The minimum optical phonon frequency, Debye temperature and elastic constant C11 given here for 10 crystals that contain arsenic are results of PBEsol calculations run in VASP.

| crystal | structure | min. optical phonon at Γ (cm⁻¹) | elastic Debye temperature (K) | C11 (GPa) |
|---|---|---|---|---|
| CsSn2AsBr2 | P-6m2 | 41 | 163.5 | 38 |
| Cs2AgAsBr6 | Fm-3m | 26 | 166.6 | 51 |
| In2BiAs | P-4m2 | 31 | 170.7 | 71 |
| In4SbAs3 | I-42m | 44 | 224.5 | 74 |
| Na3AsS3 | R3c | 73 | 269.4 | 53 |
| Ga2InAs3 | P3m1 | 42 | 288.0 | 113 |
| PdAsSe | P2_13 | 82 | 291.9 | 189 |
| WAs2 | I4/mcm | 99 | 352.7 | 303 |
| LaAsO4 | I4_1/a | 113 | 421.1 | 212 |
| LiBeAs | P4/nmm | 113 | 439.1 | 159 |

The values of elastic constant C11 span from 303 GPa for WAs2 down to 38 GPa for CsSn2AsBr2. Crystals with a higher Debye temperature tend to have a higher elastic constant C11. LiBeAs and WAs2 are one exception to this tendency: LiBeAs has the higher Debye temperature (439.1 K against 352.7 K), yet its elastic constant C11 is lower (159 GPa against 303 GPa).